### Calculated minimum direct gap and mean nearest-neighbour distance for crystals of space group P3m1

We have now calculated the minimum direct gap and mean nearest-neighbour distance for 7 crystals of space group P3m1, using LDA in VASP, and the results are collected in the table.

\begin{tabular}{lrr}
\hline
crystal & minimum direct gap (eV) & mean nearest-neighbour distance (Å) \\
\hline
Si3Ge & 0.647 & 2.3553 \\
ScAl2InN4 & 1.668 & 1.9496 \\
AlBP2 & 1.309 & 2.0696 \\
In4Se3S & 0.298 & 2.5941 \\
Sc2InN3 & 1.820 & 2.0824 \\
Ga2TeSe & 0.253 & 2.4752 \\
YAlGaN3 & 1.349 & 2.1450 \\
\hline
\end{tabular}

On the whole, the mean nearest-neighbour distance goes down as the minimum direct gap goes up, although some crystals may not fit the trend. The trend does not hold for In4Se3S compared with Ga2TeSe. With 0.298 eV against 0.253 eV, In4Se3S has the larger minimum direct gap, but its mean nearest-neighbour distance of 2.5941 Å is larger than that of Ga2TeSe, which is 2.4752 Å. The mean nearest-neighbour distance is largest for In4Se3S and smallest for ScAl2InN4, with values of 2.5941 Å and 1.9496 Å.